Density of states near the Fermi level, net spin moment per atom and degree of spin polarisation near the Fermi level of crystals of two elements

Below are 8 crystals of two elements, each with its density of states near the Fermi level, net spin moment per atom and degree of spin polarisation near the Fermi level as calculated with WC in GPAW 26.7.0.

| crystal | DOS within 0.2 eV of the Fermi level (states/eV per atom) | net moment per atom (μB) | degree of spin polarisation (%) |
|---|---|---|---|
| FePt (CsCl type) | 1.36 | 1.702 | 80 |
| CrFe3 (P4/mmm) | 1.04 | 1.431 | 36 |
| MnN (rock salt) | 0.60 | 1.304 | 21 |
| Mn3Ge (Cu3Au type) | 1.13 | 1.250 | 63 |
| FeNi3 (Cu3Au type) | 0.74 | 1.178 | 57 |
| CoPt (CsCl type) | 1.69 | 1.116 | 82 |
| Ni3Au (Cu3Au type) | 1.67 | 0.405 | 77 |
| CoSn (CsCl type) | 1.01 | 0.303 | 63 |

Crystals with a higher density of states near the Fermi level mostly have a higher degree of spin polarisation near the Fermi level too. FeNi3 and CrFe3 are one counterexample. The density of states near the Fermi level of CrFe3 (1.04 states/eV per atom) is higher than that of FeNi3 (0.74 states/eV per atom), but the degree of spin polarisation near the Fermi level of CrFe3 (36 %) is lower than that of FeNi3 (57 %). The density of states near the Fermi level ranges from 0.60 states/eV per atom for MnN up to 1.69 states/eV per atom for CoPt.